I run PBEsol calculations in VASP for 20 bismuth-doped crystals, and the table shows the resulting substitution energy, distance to the site's neighbours and change in volume per atom.

| crystal | crystal structure | defect | substitution energy (eV) | mean distance to neighbours (Å) | change in volume (%) |
|---|---|---|---|---|---|
| K2Se | I4/mmm | Bi-doped, +1.5% biaxial strain in the (001) plane, cell of 24 atoms | 3.1 | 3.50 | 2.140 |
| Ca2Au2Pb | P4/mbm | Bi-doped, cell of 30 atoms | -0.4 | 3.48 | 0.258 |
| SnPb3Te4 | R3m | Bi-doped, cell of 32 atoms | 0.6 | 3.22 | 0.241 |
| Ge2Sb2Te5 | Cm | Bi-doped, cell of 36 atoms | -0.2 | 3.11 | 1.195 |
| MgSnSb2 | R3m | Bi-doped, cell of 28 atoms | 0.5 | 3.03 | 0.726 |
| Cd5HgTe3S3 | P3m1 | Bi-doped, cell of 36 atoms | 1.7 | 2.82 | 0.227 |
| CdS | wurtzite | Bi-doped, cell of 36 atoms | 3.0 | 2.80 | 2.211 |
| ZnHgSe2 | P3m1 | Bi-doped, cell of 32 atoms | 1.7 | 2.74 | 1.036 |
| ZnAlGaS4 | I-4 | Bi-doped, cell of 35 atoms | 3.2 | 2.74 | 4.614 |
| Al2CuAgTe4 | I-4 | Bi-doped, cell of 32 atoms | 1.6 | 2.70 | 0.454 |
| Cr2CuSe4 | spinel | Bi-doped, cell of 28 atoms | 1.2 | 2.70 | 6.449 |
| Si3Ge | R3 | Bi-doped, cell of 24 atoms | 1.4 | 2.68 | 2.731 |
| Si5Ge | C2/m | Bi-doped, cell of 36 atoms | 1.4 | 2.65 | 1.691 |
| Zn2SeS | R3m | Bi-doped, cell of 32 atoms | 3.4 | 2.61 | 3.030 |
| MgSiO3 | R-3 | Bi-doped, cell of 40 atoms | 8.7 | 2.44 | 5.226 |
| Zr2TaNbN4 | Pmm2 | Bi-doped, cell of 32 atoms | 6.4 | 2.39 | 2.950 |
| MgZnCdO3 | P3m1 | Bi-doped, −1% biaxial strain in the (0001) plane, cell of 24 atoms | 6.0 | 2.29 | 4.603 |
| SrSnO3 | Imma | Bi-doped, cell of 30 atoms | 2.7 | 2.17 | 3.077 |
| Si3N4 | I-43d | Bi-doped, cell of 28 atoms | 6.9 | 2.17 | 6.190 |
| SiGe5N8 | R-3m | Bi-doped, cell of 28 atoms | 4.3 | 2.12 | 5.566 |

Of all the crystals here, Bi-doped K2Se comes out with the largest distance to the site's neighbours (3.50 Å), while Bi-doped SiGe5N8 has the smallest (2.12 Å). On the whole, the distance to the site's neighbours falls as the change in volume per atom rises: where the change in volume per atom is larger, the distance to the site's neighbours tends to be smaller. Against this tendency, Bi-doped Cr2CuSe4 has a larger change in volume per atom than Bi-doped SrSnO3 (6.449 % against 3.077 %) and yet a larger distance to the site's neighbours (2.70 Å against 2.17 Å). Averaged over the crystals that contain nitrogen, 3 in all, the distance to the site's neighbours is 2.23 Å. For the rest it is 2.80 Å. These are neutral defects, and the energies count atoms as exchanged with the pure elements.